Using the unnamed code at the PBEsol level, we obtain the outward shift of the neighbours, maximum shift of a host atom, defect formation energy and gap between filled and empty levels for 10 point defects in crystals that contain oxygen. The table below summarizes them.

| crystal | crystal structure | defect | mean outward shift of neighbours (Å) | max. shift of a host atom (Å) | defect formation energy (eV) | gap between filled and empty levels (eV) |
|---|---|---|---|---|---|---|
| Ti3PbO8 | Cmmm | O vacancy (next to 1 Pb and 2 Ti), cell of 23 atoms | -0.04 | 0.870 | 1.499 | 1.6 |
| HfSiO4 | F-43m | Hf vacancy, cell of 23 atoms | 0.17 | 0.820 | 17.999 | 0.3 |
| TiZnO3 | R-3 | O vacancy, cell of 39 atoms | -0.12 | 0.633 | 4.973 | 1.3 |
| Ti2ZnCdO6 | R3 | O vacancy (3-fold site), cell of 39 atoms | -0.08 | 0.625 | 4.690 | 1.4 |
| Lu3GaO6 | R-3 | O vacancy (site 1 of 2), cell of 39 atoms | -0.06 | 0.597 | 5.813 | 2.7 |
| SrTiO3 | P6_3/mmc | Ti vacancy (site 1 of 2), cell of 29 atoms | 0.10 | 0.455 | 14.342 | 0.0 |
| CaSO4 | Cmcm | Ca vacancy, cell of 47 atoms | 0.09 | 0.165 | 11.135 | 0.0 |
| Li2NiO2 | Immm | O vacancy, cell of 44 atoms | 0.03 | 0.158 | 3.846 | 0.5 |
| Sc2GaInO6 | R3 | In-on-Ga antisite, cell of 40 atoms | 0.12 | 0.149 | 0.981 | 3.2 |
| MgZnO2 | R-3m | Mg-on-Zn antisite, −1.5% biaxial strain in the (0001) plane, cell of 28 atoms | -0.02 | 0.022 | -2.874 | 2.8 |

The gap between filled and empty levels and the defect formation energy largely run against each other: where the gap between filled and empty levels is larger, the defect formation energy is usually lower. The O vacancy in Lu3GaO6 and the O vacancy in Li2NiO2 depart from the trend. With a gap between filled and empty levels of 2.7 eV, the O vacancy in Lu3GaO6 exceeds the O vacancy in Li2NiO2 (0.5 eV), yet the defect formation energy of the O vacancy in Lu3GaO6, 5.813 eV, is higher than that of the O vacancy in Li2NiO2, 3.846 eV.

The calculations treat the defects as neutral and take the pure elements as the source and sink of the exchanged atoms.